The table below gives the change in volume per atom, distance to the site's neighbours and maximum gap near the Fermi level of 11 point defects in crystals that contain carbon, all calculated with r2SCAN in the unnamed plane-wave code.

```
crystal,crystal structure,defect,change in volume (%),mean distance to neighbours (Å),max. gap near the Fermi level (eV)
CsCuC2,P4_2/mmc,"P-doped, cell of 32 atoms",0.8,1.63,1.187
SrC2,I4/mmm,"Ba-doped, cell of 24 atoms",2.7,3.02,1.998
SiC,R3m,3.12% Ge,2.6,2.14,0.352
CuBC4N4,P-43m,"Ga-doped, cell of 40 atoms",-0.7,1.87,2.457
CaCO3,R-3c,"N-doped, cell of 40 atoms",0.6,1.31,3.389
CdCN2,R-3m,"Zn-doped, cell of 32 atoms",-2.6,2.22,2.607
SnC,P6_3mc,"6.25% V, +0.8% biaxial strain in the (0001) plane",-0.8,2.04,0.545
Si3C5,P-43m,"Al-doped, cell of 64 atoms",2.5,1.86,0.212
Sc4C3,I-43d,"Ag-doped, cell of 28 atoms",-0.6,2.28,0.651
K2PtC2,P-3m1,"N-doped, cell of 30 atoms",0.2,1.21,0.860
Na2MgC2O6,R-3,"P-doped, cell of 44 atoms",7.2,1.76,2.050
```

As far as this table goes, knowing the change in volume per atom of a crystal tells you little about its maximum gap near the Fermi level. N-doped CaCO3 has the largest maximum gap near the Fermi level in the table, at 3.389 eV, and Al-doped Si3C5 the smallest, at 0.212 eV.